Table of maximum atomic spin moment, density of states near the Fermi level and work function for sheets that contain chromium

This table covers 6 sheets that contain chromium. For each crystal it gives the maximum atomic spin moment, density of states near the Fermi level and work function. The values come from calculations with rVV10, run in VASP.

\begin{tabular}{lrrrr}
\hline
crystal & form & max. spin moment of an atom (μB) & DOS within 0.2 eV of the Fermi level (states/eV per atom) & work function (eV) \\
\hline
CrCuBr4 & 2 layers & 3.00 & 0.5 & 5.2 \\
VCrP2Se8 & single layer & 2.84 & 0.4 & 5.1 \\
CrTe2 & single layer & 2.71 & 0.6 & 5.3 \\
VCr2Te4Se2 & 2 layers & 2.66 & 0.5 & 5.2 \\
CrSe2 & parallel, Se over Cr & 2.49 & 0.8 & 5.7 \\
CrGa2S4 & single layer & 2.21 & 0.4 & 3.9 \\
\hline
\end{tabular}

As a rule, a higher density of states near the Fermi level goes with a larger work function in this table.